# Surface energy and density of states near the Fermi level of films with (11-20) faces that contain ruthenium

Calculations with r2SCAN in GPAW gave surface energy and density of states near the Fermi level for 6 films with (11-20) faces that contain ruthenium, as tabulated below.

```
crystal,crystal structure,film,surface energy (J/m²),DOS within 0.2 eV of the Fermi level (states/eV per atom)
IrRu(11-20),R-3m,6.7 Å,3.099,1.23
BaRu2O6(11-20),P-31m,10.6 Å,0.536,0.49
NiRu(11-20),R-3m,9.1 Å,2.744,1.64
AgRu(11-20),R-3m,9.5 Å,1.604,1.37
Al4CuRu(11-20),R-3m,4.1 Å,1.471,0.70
PtRu(11-20),WC type,6.9 Å,2.425,1.45
```

Surface energy generally follows density of states near the Fermi level: crystals whose density of states near the Fermi level is higher mostly have a higher surface energy. Compare PtRu(11-20) and IrRu(11-20): PtRu(11-20) has the higher density of states near the Fermi level (1.45 states/eV per atom, 1.23 states/eV per atom), yet its surface energy of 2.425 J/m² is lower than that of IrRu(11-20), 3.099 J/m². The highest surface energy in the table belongs to IrRu(11-20) at 3.099 J/m², the lowest to BaRu2O6(11-20) at 0.536 J/m².